Sommerfeld coefficient, maximum lasting d-shell moment and maximum instantaneous d-shell moment of crystals that contain aluminium

For 10 crystals that contain aluminium, the Sommerfeld coefficient, maximum lasting d-shell moment and maximum instantaneous d-shell moment were calculated with PBEsol+DMFT in w2dynamics and collected in the table below. Relaxed structures were taken from prior r2SCAN calculations. The calculations assume a paramagnet at 600 K. The column of mean atomic mass was derived from the chemical formula alone and was not calculated.

```
crystal       structure  Sommerfeld coefficient γ (mJ/(K²·mol of atoms))  mean atomic mass (u)  max. lasting moment of a d shell (μB)  max. instantaneous moment of a d shell (μB)
Al4Ni3Pt           Cmmm                                              1.0                 59.89                                  0.050                                          0.9
Al3Ni              Pmmm                                              1.0                 34.91                                  0.052                                          1.0
NbAl5Ni2         I4/mmm                                              0.6                 43.15                                  0.077                                          1.7
Nb6AlSb            Pm-3                                              4.7                 88.27                                  0.172                                          1.7
Nb3Al             Pm-3n                                              4.8                 76.43                                  0.194                                          1.7
Al2Ni3Pt3          Fmmm                                              4.5                101.91                                  0.253                                          1.0
VAl                Cmmm                                              2.0                 38.96                                  0.270                                          1.9
Al7Co3Ni2Pt2       P2/m                                              2.5                 62.37                                  0.405                                          1.4
Al4FeOs          Pmc2_1                                              2.2                 59.00                                  0.485                                          1.7
Al2NiCu3O6         C2/m                                              0.6                 33.27                                  1.774                                          1.8
```

The 6 crystals that contain nickel had a mean Sommerfeld coefficient of 1.7 mJ/(K²·mol of atoms), the others one of 3.4 mJ/(K²·mol of atoms). A larger Sommerfeld coefficient tended to go with a higher mean atomic mass in this table. An example that did not follow was Al3Ni against NbAl5Ni2. The Sommerfeld coefficient was 1.0 mJ/(K²·mol of atoms) for Al3Ni and 0.6 mJ/(K²·mol of atoms) for NbAl5Ni2, yet the mean atomic mass of Al3Ni (34.91 u) was lower than that of NbAl5Ni2 (43.15 u). Another exception was found for Nb3Al, which had a larger Sommerfeld coefficient than Al2Ni3Pt3 (4.8 mJ/(K²·mol of atoms) and 4.5 mJ/(K²·mol of atoms)) but a mean atomic mass that was lower (76.43 u and 101.91 u).